### Calculated Debye temperature, bulk modulus and lattice parameter a of crystals with the cubic perovskite structure

This table summarizes calculated values of Debye temperature, bulk modulus and lattice parameter a for 12 crystals with the cubic perovskite structure. Each value comes from LDA, as implemented in SIESTA 5.4.2.

| crystal | elastic Debye temperature (K) | bulk modulus (GPa) | a (Å) |
|---|---|---|---|
| SrGeS3 | 341.82 | 71 | 4.75 |
| RbAgF3 | 289.31 | 83 | 4.27 |
| BaSnO3 | 529.77 | 160 | 4.11 |
| BaNbO3 | 548.61 | 203 | 4.05 |
| BaWO3 | 487.06 | 228 | 4.00 |
| BaMoO3 | 560.10 | 217 | 3.99 |
| KCoF3 | 441.38 | 96 | 3.96 |
| KTaO3 | 627.96 | 222 | 3.95 |
| NaTaO3 | 608.59 | 223 | 3.91 |
| LiTaO3 | 605.53 | 224 | 3.90 |
| CaTiO3 | 801.61 | 205 | 3.81 |
| SrGeO3 | 697.48 | 188 | 3.79 |

Of all entries, CaTiO3 shows the highest Debye temperature and RbAgF3 the lowest. A higher Debye temperature generally goes along with a smaller lattice parameter a in this set. Among the departures from this tendency is BaNbO3. Its Debye temperature of 548.61 K exceeds the 441.38 K of KCoF3, whereas its lattice parameter a (4.05 Å) is larger than the 3.96 Å found for KCoF3. If we separate the 9 crystals that contain oxygen from the rest, their mean Debye temperature is 607.41 K, against 357.50 K for the others.